For each of the 9 crystals of space group Pm-3m that contain sulfur below, the Poisson's ratio, transverse speed of sound and shear modulus were calculated with PET-OMAD-S, using UPET.

| crystal | Poisson's ratio | transverse speed of sound (km/s) | shear modulus (GPa) |
|---|---|---|---|
| Mg4TeS3 | 0.23 | 3.586 | 43.49 |
| Sr4TeS3 | 0.24 | 2.654 | 28.78 |
| CaPb3S4 | 0.28 | 2.069 | 28.05 |
| Ca4TeS3 | 0.23 | 3.279 | 34.63 |
| Ca3MgS4 | 0.22 | 3.981 | 42.25 |
| Y3PbS4 | 0.35 | 2.251 | 29.20 |
| Ba4TeS3 | 0.27 | 2.172 | 21.80 |
| Sc3PbS4 | 0.31 | 2.741 | 37.87 |
| Sr4Te3S | 0.26 | 2.244 | 23.64 |

- In terms of transverse speed of sound, Ca3MgS4 comes top with 3.981 km/s and CaPb3S4 bottom with 2.069 km/s.
- As a rule, though not always, a higher transverse speed of sound comes with a higher shear modulus.
- The tendency does not hold for Sr4TeS3 and Y3PbS4. Although Sr4TeS3 has a higher transverse speed of sound (2.654 km/s, against 2.251 km/s for Y3PbS4), its shear modulus of 28.78 GPa is lower than the 29.20 GPa of Y3PbS4.
- Among the 3 crystals that contain lead, the transverse speed of sound averages 2.354 km/s. Among the remaining crystals it averages 2.986 km/s.
- Moving one element down its group gives the series Mg4TeS3 3.586 km/s, Ca4TeS3 3.279 km/s, Sr4TeS3 2.654 km/s, Ba4TeS3 2.172 km/s. The transverse speed of sound goes down at each step.